For 9 point defects in crystals that contain oxygen, the maximum atomic spin moment and maximum gap near the Fermi level given here were calculated with PBE, using GPAW. The crystal structures had been relaxed with PBEsol before these calculations were performed.

```
crystal	crystal structure	defect	max. spin moment of an atom (μB)	max. gap near the Fermi level (eV)
ZnAl2O4	spinel	Zn vacancy, cell of 27 atoms	0.253	4.0
YAlO3	Imma	Zr-doped, cell of 40 atoms	0.543	3.9
ZrO2	P4_2/nmc	25% Nb, −0.5% biaxial strain in the (001) plane	0.708	3.2
HfO2	P2_1/c	12.5% N	0.258	2.5
AlInO3	R3c	Zn-doped, cell of 40 atoms	0.090	2.3
GeO2	P3_221	16.7% Bi	0.192	2.3
Li4GeO4	Cmcm	Sb-doped, cell of 36 atoms	0.160	2.2
Li2TaNbO6	R3	Re-doped, cell of 40 atoms	1.254	1.9
PdSeO4	C2/c	25% Ag	0.394	1.1
```

The largest maximum atomic spin moment in the table belongs to Re-doped Li2TaNbO6 (1.254 μB), the smallest to Zn-doped AlInO3 (0.090 μB). The values of the maximum gap near the Fermi level and of the maximum atomic spin moment appear largely unrelated in the present selection.